The table below lists the maximum shift of a host atom and outward shift of the neighbours of 11 point defects in crystals that contain sulfur, all calculated with Stillinger-Weber in LAMMPS.

```
crystal      crystal structure                                                                                       defect  max. shift of a host atom (Å)  mean outward shift of neighbours (Å)
Cd2SeS                    P3m1                                                   Cd vacancy (site 2 of 6), cell of 35 atoms                          0.052                                 0.035
Zn2Cd4Se3S3               P3m1                                                   Cd vacancy (site 4 of 4), cell of 35 atoms                          0.069                                 0.009
Cd5TeSeS3                  R3m                                                   Cd vacancy (site 4 of 5), cell of 29 atoms                          0.072                                 0.051
ZnCd6S7                     R3                                                    S vacancy (site 3 of 3), cell of 27 atoms                          0.093                                 0.026
Zn3Hg2SeS4                 R3m                                                    S vacancy (site 2 of 4), cell of 29 atoms                          0.112                                -0.085
CdZnS2                   P-4m2                                                          Zn-on-Cd antisite, cell of 32 atoms                          0.131                                -0.129
Zn3HgS4                  P-4m2   Hg-on-Zn antisite (site 1 of 2), +1.2% biaxial strain in the (001) plane, cell of 32 atoms                          0.148                                 0.141
Zn2SeS                    P3m1  Zn vacancy (next to 3 S and 1 Se), +3% biaxial strain in the (0001) plane, cell of 35 atoms                          0.164                                 0.114
ZnS                     P6_3mc                                             Zn-on-S antisite (site 1 of 3), cell of 36 atoms                          0.173                                 0.135
ZnCdHgS3                  P3m1                  Hg-on-Zn antisite, +2% biaxial strain in the (0001) plane, cell of 24 atoms                          0.195                                 0.138
Zn2CdHgS4                  R3m                                                                 Hg vacancy, cell of 31 atoms                          0.538                                -0.488
```

For these crystals, maximum shift of a host atom and outward shift of the neighbours do not follow each other in any clear way.